Table of basal-plane product of resistivity and mean free path, elastic constant C12, Poisson's ratio and elastic constant C44 for crystals of space group P4/mmm

The basal-plane product of resistivity and mean free path, elastic constant C12, Poisson's ratio and elastic constant C44 were calculated for 7 crystals of space group P4/mmm. The method is PBEsol. The program is the unnamed code.

```
crystal   basal-plane product of resistivity and mean free path (×10⁻¹⁶ Ω m²)  C12 (GPa)  Poisson's ratio  C44 (GPa)
NbCu2Ir                                                                   5.6        232           0.3880         81
AlMo3                                                                    11.3        176           0.3454         84
InAu2Pd                                                                   9.3        145           0.4088         39
Al3AuRu2                                                                 12.5        138           0.2787         90
Cu5Ag                                                                     7.3         96           0.3567         83
AuPdSn4                                                                  11.0         87           0.4517          4
Sc2GaAg                                                                  11.3         33           0.3137         61
```

The basal-plane product of resistivity and mean free path ranges from 5.6 ×10⁻¹⁶ Ω m² for NbCu2Ir to 12.5 ×10⁻¹⁶ Ω m² for Al3AuRu2. The Poisson's ratio and the basal-plane product of resistivity and mean free path tend to move in opposite directions. A higher Poisson's ratio mostly goes with a smaller basal-plane product of resistivity and mean free path. One exception is AuPdSn4. It has a higher Poisson's ratio than NbCu2Ir (0.4517 against 0.3880), but a larger basal-plane product of resistivity and mean free path (11.0 ×10⁻¹⁶ Ω m² against 5.6 ×10⁻¹⁶ Ω m²).